**Calculated minimum direct gaps of crystals of space group P-4m2**

Below are 12 crystals of space group P-4m2. Their minimum direct gaps were calculated with r2SCAN+rVV10. The program was VASP. Before these calculations, all structures were relaxed with PBE. The column with the mean atomic mass needs no calculation. The formula determines it.

```
crystal     minimum direct gap (eV)  mean atomic mass (u)
GeSnC14                       1.983                 22.47
Al3Cu3N2F6                    0.407                 29.54
ZrTiO4                        2.767                 33.85
GaBP2                         0.498                 35.62
ScGaN2                        3.022                 35.67
LaNbO4                        2.408                 49.30
Hf2TiGeO8                     1.739                 50.46
HfTiS4                        0.601                 59.10
Zn2SeS                        1.975                 60.45
ZrHf3O8                       4.885                 62.89
Hf3SnO8                       2.965                 65.18
Al2GaInSb4                    0.676                 90.69
```

The largest minimum direct gap in the table belongs to ZrHf3O8, at 4.885 eV. The smallest belongs to Al3Cu3N2F6, at 0.407 eV. For these crystals, knowing the minimum direct gap does not help to guess the mean atomic mass. 5 crystals in the table contain oxygen. Their mean minimum direct gap is 2.953 eV. The mean for the others is 1.309 eV. Calculations of this kind do not show whether all of these crystals can be made. Some of them exist only on paper.